## Calculated density and mean nearest-neighbour distance of crystals of four elements

Below are calculated values of the density and mean nearest-neighbour distance for 10 crystals of four elements. The method is PET-MAD-S 1.6, and the program is UPET. The mean atomic mass depends only on the formula, not on the calculations.

```
crystal	structure	mean atomic mass (u)	density (g/cm³)	mean nearest-neighbour distance (Å)
Cd3Br3ClF2	Fmm2	72.3	4.1	2.395
SrGaGeH	P3m1	57.7	5.0	2.115
CdGeAsN	P3m1	68.5	5.8	2.083
Mg2Pb3SeS4	Imm2	87.7	6.1	2.749
VWSi2C4	P3m1	42.4	6.3	1.912
La2LuAl3O9	Cmmm	45.2	7.2	2.014
Ba2AuPtAs2	Amm2	136.1	8.5	2.852
NbAlPb2O6	P4/mmm	63.0	8.6	2.087
InCuAgAu	Pmm2	120.8	11.7	2.805
TaW2Mo3C6	P3m1	75.7	11.8	2.196
```

Crystals with a higher mean atomic mass mostly have a larger mean nearest-neighbour distance as well. There are exceptions. CdGeAsN and SrGaGeH go against this tendency. The mean atomic mass of CdGeAsN is higher, 68.5 u against 57.7 u. Yet its mean nearest-neighbour distance is smaller, 2.083 Å against 2.115 Å. The mean nearest-neighbour distance of Ba2AuPtAs2 is 2.852 Å, the largest in the table. The mean nearest-neighbour distance of VWSi2C4 is 1.912 Å, the smallest.